# Table of densities of states near the Fermi level for crystals that contain copper

For 7 crystals that contain copper I ran PW91 calculations in FLEUR. The table shows the resulting densities of states near the Fermi level. All geometries had been relaxed with LDA before I ran these calculations. The average atomic mass is fixed by the formula, so it doesn't depend on the calculations.

| crystal | structure | mean atomic mass (u) | DOS within 0.2 eV of the Fermi level (states/eV per atom) |
|---|---|---|---|
| RbGaCuN2 | P-4m2 | 49 | 0.782 |
| InCoCuAu | F-43m | 109 | 0.664 |
| Li2CuO2 | C2/c | 22 | 0.583 |
| MgCuAg | Imma | 65 | 0.385 |
| MgCuHg | Imma | 96 | 0.313 |
| Cu3Sn | Pmmn | 77 | 0.258 |
| MgZnCu | Imma | 51 | 0.231 |

In this set, the mean atomic mass and the density of states near the Fermi level don't seem to be connected in any obvious way.